## Computed density of states near the Fermi level and volume per atom: crystals of space group P6_3/mmc

In the table, 8 crystals of space group P6_3/mmc are given with their density of states near the Fermi level and volume per atom, which were obtained from r2SCAN+SOC calculations in the unnamed plane-wave code. The mean atomic mass column is obtained from the formula alone, not from the calculations.

```
crystal  DOS within 0.2 eV of the Fermi level (states/eV per atom)  volume per atom (Å³)  mean atomic mass (u)
NbMoN2                                                       0.275                 10.42                 54.22
RuB2                                                         0.339                  8.87                 40.90
MoN                                                          0.360                  9.99                 54.98
Nb2AlC                                                       0.372                 14.54                 56.20
Ti2GaN                                                       0.400                 12.89                 44.87
Nb2InC                                                       0.435                 15.83                 78.16
Hf2S                                                         0.437                 19.33                129.68
Ti3Sn                                                        1.028                 17.82                 65.58
```

When the crystals are compared by density of states near the Fermi level, those with the higher values are mostly found to have a larger volume per atom too. An exception is found for RuB2 and NbMoN2: the density of states near the Fermi level of RuB2 is higher (0.339 states/eV per atom against 0.275 states/eV per atom), yet its volume per atom is smaller (8.87 Å³ against 10.42 Å³). For Ti3Sn, a density of states near the Fermi level of 1.028 states/eV per atom is calculated, which is the highest in the table. The lowest density of states near the Fermi level is that of NbMoN2, 0.275 states/eV per atom.